Here we collect 10 crystals of space group R3. For each, the elastic constant C12 and elastic constant C13 were calculated with MACE-MPA-0+D3(BJ), using MACE 0.3.16.

| crystal | C12 (GPa) | C13 (GPa) |
|---|---|---|
| CsCdP3O6 | 23.50 | 23.99 |
| SnPbBi2O6 | 127.46 | 59.74 |
| Al3GaS6 | 80.62 | 62.05 |
| GaBi3O6 | 132.14 | 63.37 |
| Zn2SiSnO6 | 143.02 | 77.55 |
| HfZn2SnO6 | 111.51 | 85.22 |
| LaSc2GaO6 | 139.14 | 95.10 |
| Sc2GaInO6 | 138.97 | 108.60 |
| YScAl2O6 | 142.75 | 109.37 |
| ScIn3O6 | 141.72 | 110.02 |

Crystals with a higher elastic constant C12 mostly have a higher elastic constant C13 as well, although this is a tendency rather than a strict rule. An exception appears with Zn2SiSnO6 and Sc2GaInO6. The elastic constant C13 of Zn2SiSnO6 is lower (77.55 GPa, against 108.60 GPa for Sc2GaInO6), even though Zn2SiSnO6 has the higher elastic constant C12 (143.02 GPa, against 138.97 GPa). GaBi3O6 and HfZn2SnO6 form a further exception. The elastic constant C12 of GaBi3O6 is higher (132.14 GPa against 111.51 GPa for HfZn2SnO6), while the elastic constant C13 of GaBi3O6 is lower, with 63.37 GPa against 85.22 GPa. The mean elastic constant C13 is 105.77 GPa among the 4 crystals that contain scandium and 61.99 GPa among the rest. The elastic constant C13 ranges from 23.99 GPa for CsCdP3O6 up to 110.02 GPa for ScIn3O6. It is worth remembering that not all crystals considered here are known to be makeable. Calculations of this kind cannot settle that, and some exist only on paper.